We calculated the band gap on the k-point mesh, maximum atomic spin moment and formation energy for 9 crystals of four elements, using PBE+U in VASP 6.6.1, and collected the results in the table that follows. Gaps under 0.1 eV are given as zero.

```
crystal      structure  gap on the k-point mesh (eV)  max. spin moment of an atom (μB)  formation energy (eV/atom)
ZrMn4Pb5O15       Pmm2                          0.00                               3.3                       -1.86
Mn3Cr4AgO12       Im-3                          0.00                               4.0                       -1.95
AlInNi2O5     P6_3/mmc                          0.00                               1.7                       -1.77
V3ZnAg4O8         C2/m                          0.96                               1.9                       -1.64
Cs3CoGe2O7        C2/c                          1.57                               3.0                       -1.98
Sr2NiTeO6         I4/m                          2.00                               1.8                       -2.32
LiFeAsO4          Pnma                          2.22                               3.8                       -1.93
CsZnCrF6          Imma                          3.16                               2.9                       -2.98
Ca2MnGaF9         P2_1                          3.86                               4.7                       -3.50
```

V3ZnAg4O8 comes out with the highest formation energy in the table, -1.64 eV/atom, while Ca2MnGaF9 has the lowest, -3.50 eV/atom. On the whole, the larger the band gap on the k-point mesh, the lower the formation energy, as a rule rather than without fail. Compare V3ZnAg4O8 with ZrMn4Pb5O15. The band gap on the k-point mesh is larger for V3ZnAg4O8 (0.96 eV against 0.00 eV), but the formation energy of V3ZnAg4O8 is higher (-1.64 eV/atom against -1.86 eV/atom).